**The densities of crystals of space group P-3m1**

Calculations with PBE, performed in VASP 6.6.1, provide the densities of 7 crystals of space group P-3m1, which are shown in the table. Unlike the other columns, the mean atomic mass is not calculated but is fixed by the chemical formula.

| crystal | mean atomic mass (u) | density (g/cm³) |
|---|---|---|
| Al3P2 | 28.6 | 2.7 |
| Al2BP3 | 26.3 | 3.1 |
| Mg3CdS2 | 41.6 | 3.4 |
| Ca2Ge2N | 47.9 | 3.9 |
| La6N | 121.1 | 6.1 |
| Tb2GeO | 101.6 | 8.8 |
| Pb3O2 | 130.7 | 10.5 |

A higher density usually goes together with a higher mean atomic mass in this table. A case that does not fit is that of Al2BP3 and Al3P2. The density is 3.1 g/cm³ for Al2BP3 and 2.7 g/cm³ for Al3P2, and the mean atomic mass is 26.3 u and 28.6 u, so the crystal with the higher density here has the lower mean atomic mass. Al3P2 has heavier atoms than Al2BP3, yet it is less dense. The reason is the volume per atom, which is 17.48 Å³ for Al3P2 against 14.08 Å³ for Al2BP3. The values of density span the interval between Al3P2, at 2.7 g/cm³, and Pb3O2, at 10.5 g/cm³.